# The outward shift of the neighbours and maximum shift of a host atom of point defects in crystals that contain niobium

Below, the outward shift of the neighbours and maximum shift of a host atom of 9 point defects in crystals that contain niobium are shown. These values were obtained from SevenNet-l3i5+D3(BJ) calculations in SevenNet 0.13.0.

```
crystal    crystal structure                                                                defect  mean outward shift of neighbours (Å)  max. shift of a host atom (Å)
KNbO3                   Amm2                             O vacancy (5-fold site), cell of 29 atoms                                 0.061                          0.168
K2TaNbO6              P4/mmm                                           K vacancy, cell of 29 atoms                                 0.024                          0.091
Lu2NbVO8                 I-4                            Lu vacancy (site 1 of 2), cell of 23 atoms                                 0.127                          0.269
Lu2TaNbO8                 P2                            Lu vacancy (site 1 of 2), cell of 23 atoms                                 0.176                          0.449
NbBO4               I4_1/amd                                          Nb vacancy, cell of 35 atoms                                 0.088                          0.108
NaLiNb2O6                 R3                     Li-on-Nb antisite (site 2 of 2), cell of 40 atoms                                −0.008                          0.169
Ta3NbN4                 Cmm2                     Nb-on-Ta antisite (site 1 of 2), cell of 32 atoms                                 0.019                          0.023
NbAlPb2O6             P4/mmm                   O vacancy (next to 1 Al and 1 Nb), cell of 29 atoms                                 0.126                          0.179
TaNb2N3                  R32  Nb vacancy, −1% biaxial strain in the (0001) plane, cell of 23 atoms                                 0.074                          0.088
```

A tendency is seen between maximum shift of a host atom and outward shift of the neighbours. Where the maximum shift of a host atom is larger, the outward shift of the neighbours is mostly larger too. Against this tendency, the outward shift of the neighbours of the Li-on-Nb antisite in NaLiNb2O6 (−0.008 Å) is smaller than that of the Nb vacancy in TaNb2N3 (0.074 Å), although the Li-on-Nb antisite in NaLiNb2O6 has a larger maximum shift of a host atom (0.169 Å against 0.088 Å). At the top of the range in outward shift of the neighbours stands the Lu vacancy in Lu2TaNbO8, with 0.176 Å. At the bottom stands the Li-on-Nb antisite in NaLiNb2O6, with −0.008 Å.